## Formation energy and band gap of crystals that contain oxygen

I run LDA calculations in GPAW for 8 crystals that contain oxygen, and the table shows the resulting formation energy and band gap. I include the mean atomic mass for comparison, but it comes straight from the formula, not from the calculations.

| crystal | structure | formation energy (eV/atom) | mean atomic mass (u) | band gap (eV) |
|---|---|---|---|---|
| Mg5CdO6 | Cm | −2.589 | 27.49 | 1.949 |
| VInO4 | Cmcm | −2.342 | 38.29 | 3.249 |
| TiWO4 | I-4m2 | −2.782 | 49.28 | 0.000 |
| La2AlRuO6 | P4/mmm | −3.024 | 50.19 | 0.000 |
| La2TiRuO6 | Fm-3m | −3.074 | 52.28 | 0.203 |
| PbTiO3 | I4/mcm | −2.607 | 60.61 | 1.376 |
| ZrSn2Pb3O9 | P4/mmm | −2.044 | 72.95 | 2.161 |
| TiPbBi2O6 | R3 | −1.955 | 76.90 | 1.867 |

I see a tendency for the formation energy to be higher in crystals whose band gap is larger. Against this tendency, VInO4 has a larger band gap than TiPbBi2O6 (3.249 eV against 1.867 eV) and yet a lower formation energy (−2.342 eV/atom against −1.955 eV/atom).